Crystals that contain gallium, calculated band gaps

The table below lists the band gaps of 16 crystals that contain gallium, calculated with G0W0@PBEsol in VASP 6.6.1. All structures were first relaxed with r2SCAN and then used as they were. No calculation was needed for the mean atomic mass, which is given by the formula.

```
crystal             mean atomic mass (u)  band gap (eV)
GaPt (CsCl type)                     132          0.000
GaPd (CsCl type)                      88          0.000
AlGa2Sb3 (I-4m2)                      89          0.985
AlGaSbAs (R3m)                        73          1.057
AlGaIn2AsP3 (Amm2)                    62          1.350
GaInP2 (P-4m2)                        62          1.508
AlGa2As3 (I-4m2)                      65          1.683
ScGaIn2N4 (Cm)                        50          1.688
AlGa2In3P6 (Pm)                       58          1.749
Ga2InBN4 (P3m1)                       40          1.755
Sc5GaN6 (P-6m2)                       32          2.227
GaInSeS (Pmn2_1)                      74          2.227
GaAlP2 (Pmn2_1)                       40          2.273
ScGaIn2O6 (R3)                        44          3.778
Al5GaN6 (P4/mmm)                      24          4.208
ScGa3O6 (R3)                          35          5.097
```

In most cases, the crystal with the larger band gap has the lower mean atomic mass. An example that does not fit is GaInSeS, whose band gap (2.227 eV) is larger than that of AlGaIn2AsP3 (1.350 eV), although its mean atomic mass (74 u) is higher than that of AlGaIn2AsP3 (62 u). Likewise, ScGaIn2O6 has a larger band gap than Sc5GaN6, at 3.778 eV compared with 2.227 eV, and still its mean atomic mass is higher, with 44 u for ScGaIn2O6 against 32 u for Sc5GaN6. The 4 crystals that contain scandium have a mean band gap of 3.198 eV, the others one of 1.566 eV.

These results say nothing about whether every crystal listed can actually be made. Some of them exist only on paper.